Below are 7 point defects in crystals that contain chlorine. For each, the table gives maximum shift of a host atom, defect formation energy and gap between filled and empty levels, calculated with PBEsol in Quantum ESPRESSO.

```
crystal   crystal structure                                                                  defect  max. shift of a host atom (Å)  defect formation energy (eV)  gap between filled and empty levels (eV)
SrCl2              fluorite                                        H interstitial, cell of 25 atoms                            0.0                          2.22                                      2.92
K2BrCl               P4/mmm                                            Br vacancy, cell of 31 atoms                            0.0                          4.21                                      0.19
NaMnCl3                 R-3                                            Na vacancy, cell of 29 atoms                            0.1                          3.05                                      0.00
K2PdCl4              P4/mmm  Pd vacancy, +0.75% biaxial strain in the (001) plane, cell of 27 atoms                            0.2                          3.53                                      0.00
CsAuCl3              I4/mmm                              Au vacancy (2-fold site), cell of 29 atoms                            0.4                          1.00                                      0.00
Na2BrCl              P4/mmm                                       Li interstitial, cell of 33 atoms                            0.5                          1.40                                      0.00
Sr3AsCl3              Pm-3m                                       Cl interstitial, cell of 29 atoms                            0.8                         -1.13                                      0.00
```

Crystals with a larger maximum shift of a host atom mostly have a lower defect formation energy. The trend is not strict. The Pd vacancy in K2PdCl4 goes against this. Its maximum shift of a host atom is larger than that of the H interstitial in SrCl2, 0.2 Å against 0.0 Å. Yet its defect formation energy is higher: 3.53 eV against 2.22 eV. Compare the two ends. The Br vacancy in K2BrCl shows the highest defect formation energy, 4.21 eV. The Cl interstitial in Sr3AsCl3 shows the lowest defect formation energy, -1.13 eV. Each defect is neutral. The energies count atoms as exchanged with the pure elements.